Below are 12 point defects in crystals that contain silicon. Their maximum gap near the Fermi level and maximum shift of a host atom come from PBEsol calculations carried out in VASP 6.6.1.

```
crystal,crystal structure,defect,max. gap near the Fermi level (eV),max. shift of a host atom (Å)
Si3Ge3N8,Cc,"N vacancy (site 2 of 8), cell of 27 atoms",1.0,0.2
MgSiN2,P3m1,"Mg vacancy, cell of 35 atoms",1.0,0.1
SiC,P6_3mc,"C-on-Si antisite (site 2 of 2), cell of 32 atoms",1.4,0.2
Si3GeSn2N8,Pm,"Ge-on-Si antisite (site 3 of 3), cell of 28 atoms",1.9,0.1
HfSiO4,Cmmm,"O vacancy (next to 1 Hf and 2 Si), cell of 23 atoms",2.0,0.4
Ge2SiN4,P2_1/m,"Si vacancy, cell of 27 atoms",2.1,0.2
Hf2SiSnO8,Immm,"Sn-on-Hf antisite, cell of 36 atoms",2.2,0.0
Si2GeN4,R3m,"Ge-on-Si antisite (6-fold site), cell of 28 atoms",2.4,0.1
SnSiO4,P-42_1m,"O vacancy (4-fold site), cell of 23 atoms",2.5,0.5
SiGeN2O,Cm,"O vacancy (next to 2 Si), cell of 29 atoms",3.5,0.2
Zr2SiGeO8,P-4m2,"Ge-on-Zr antisite, cell of 24 atoms",4.0,0.2
Si3N4,P6_3/m,"Li interstitial, cell of 29 atoms",4.2,0.1
```

Sorting the crystals by maximum gap near the Fermi level gives no clear pattern in their maximum shift of a host atom.